**Crystals that contain zirconium: Young's modulus, elastic constant C44, maximum zone-centre phonon frequency without LO shift and mean nearest-neighbour distance**

We run MACE with MACE-MPA-0 on 8 crystals that contain zirconium and report their calculated Young's modulus, elastic constant C44, maximum zone-centre phonon frequency without LO shift and mean nearest-neighbour distance in the table.

| crystal | Young's modulus (GPa) | C44 (GPa) | max. phonon at Γ, no LO shift (cm⁻¹) | mean nearest-neighbour distance (Å) |
|---|---|---|---|---|
| ZrZn4Bi2P2 (P4/mmm) | 56.5 | 16.71 | 311.8 | 2.57 |
| Zr2TiS6 (P-3m1) | 129.3 | 26.13 | 314.5 | 2.55 |
| Zr2VN3 (P-3m1) | 291.3 | 117.64 | 470.7 | 2.21 |
| ZrHfSi2O8 (I-4m2) | 251.0 | 95.85 | 959.5 | 1.73 |
| Sr2ZrSnO6 (Fm-3m) | 215.4 | 73.32 | 777.0 | 2.24 |
| Zr3Al3NiCu2 (P-62m) | 146.5 | 80.72 | 308.3 | 2.59 |
| Sr2ZrPbO6 (Fm-3m) | 170.7 | 53.26 | 764.0 | 2.27 |
| Zr2HfTaN4 (P4mm) | 281.1 | 76.70 | 521.9 | 2.23 |

Zr2VN3 shows the highest elastic constant C44 in the table (117.64 GPa), while ZrZn4Bi2P2 shows the lowest (16.71 GPa). A higher Young's modulus tends to go with a higher elastic constant C44 in this set. One exception involves Sr2ZrSnO6 and Zr3Al3NiCu2. The Young's modulus of Sr2ZrSnO6 is higher (215.4 GPa against 146.5 GPa), but its elastic constant C44 is lower (73.32 GPa against 80.72 GPa).